Table of distance to the site's neighbours and change in volume per atom for point defects in crystals that contain thorium

Here we list distance to the site's neighbours and change in volume per atom for 12 point defects in crystals that contain thorium. The calculations used SevenNet-l3i5 and were run in SevenNet 0.13.0.

| crystal | crystal structure | defect | mean distance to neighbours (Å) | change in volume (%) |
|---|---|---|---|---|
| ThB2C | R-3m | O-doped, cell of 24 atoms | 1.430 | 1.088 |
| ThRu2B2 | Fddd | 25% Fe | 2.013 | -3.626 |
| ThOs2Si2 | I4/mmm | Ru-doped, cell of 25 atoms | 2.417 | -0.041 |
| ThBaTe4 | C2/m | S-doped, cell of 36 atoms | 2.505 | -1.038 |
| ThO2 | I4/mmm | Cl-doped, −2% biaxial strain in the (001) plane, cell of 24 atoms | 2.559 | 2.673 |
| ThGa2 | I4_1/amd | 5% In, +1.6% biaxial strain in the (001) plane | 2.576 | 1.013 |
| ThCr4Al8 | I4/mmm | 25% Co | 2.614 | -1.395 |
| ThRh2Si2 | I4/mmm | Bi-doped, cell of 25 atoms | 2.759 | 4.157 |
| ThPbI5Br | Cc | Ta-doped, cell of 32 atoms | 2.769 | -2.849 |
| ThSiS | I4/mmm | O-doped, cell of 30 atoms | 2.799 | -1.703 |
| ThGeTe | I4/mmm | 10% Sn | 3.147 | 1.327 |
| Th2GaH4 | I4/mcm | Si-doped, cell of 42 atoms | 3.160 | -0.435 |

The change in volume per atom does not follow the distance to the site's neighbours in any clear way in these data. Si-doped Th2GaH4 has the largest distance to the site's neighbours in the table, 3.160 Å. O-doped ThB2C has the smallest distance to the site's neighbours, 1.430 Å.